For each of 12 crystals of space group P6_3mc the table gives band gap, density and volume per atom from LDA calculations run in GPAW 26.7.0.

```json
[
  {"crystal": "LuAuGe", "band gap (eV)": 0.00, "density (g/cm³)": 12.98, "volume per atom (Å³)": 18.957},
  {"crystal": "TiRuWC", "band gap (eV)": 0.00, "density (g/cm³)": 11.76, "volume per atom (Å³)": 12.173},
  {"crystal": "HfC", "band gap (eV)": 0.00, "density (g/cm³)": 11.39, "volume per atom (Å³)": 13.890},
  {"crystal": "ReTeS", "band gap (eV)": 0.00, "density (g/cm³)": 9.85, "volume per atom (Å³)": 19.428},
  {"crystal": "WTeS", "band gap (eV)": 0.48, "density (g/cm³)": 9.50, "volume per atom (Å³)": 20.024},
  {"crystal": "TaSbC2", "band gap (eV)": 0.00, "density (g/cm³)": 7.79, "volume per atom (Å³)": 17.422},
  {"crystal": "MgI2", "band gap (eV)": 3.17, "density (g/cm³)": 4.79, "volume per atom (Å³)": 32.128},
  {"crystal": "SnS2", "band gap (eV)": 0.85, "density (g/cm³)": 4.68, "volume per atom (Å³)": 21.619},
  {"crystal": "Ga2SeS", "band gap (eV)": 1.10, "density (g/cm³)": 4.68, "volume per atom (Å³)": 22.241},
  {"crystal": "TiC", "band gap (eV)": 0.00, "density (g/cm³)": 4.43, "volume per atom (Å³)": 11.222},
  {"crystal": "AlSe", "band gap (eV)": 0.95, "density (g/cm³)": 3.69, "volume per atom (Å³)": 23.858},
  {"crystal": "AgCSN", "band gap (eV)": 1.98, "density (g/cm³)": 3.38, "volume per atom (Å³)": 20.399}
]
```

Of all entries, LuAuGe reaches the highest density, 12.98 g/cm³, while AgCSN has the lowest density, 3.38 g/cm³. Crystals with a larger band gap tend to have a lower density. An exception: WTeS has a larger band gap than TiC (0.48 eV against 0.00 eV), yet its density is higher (9.50 g/cm³ against 4.43 g/cm³). With LDA, expect volumes slightly below the measured values and densities correspondingly slightly high.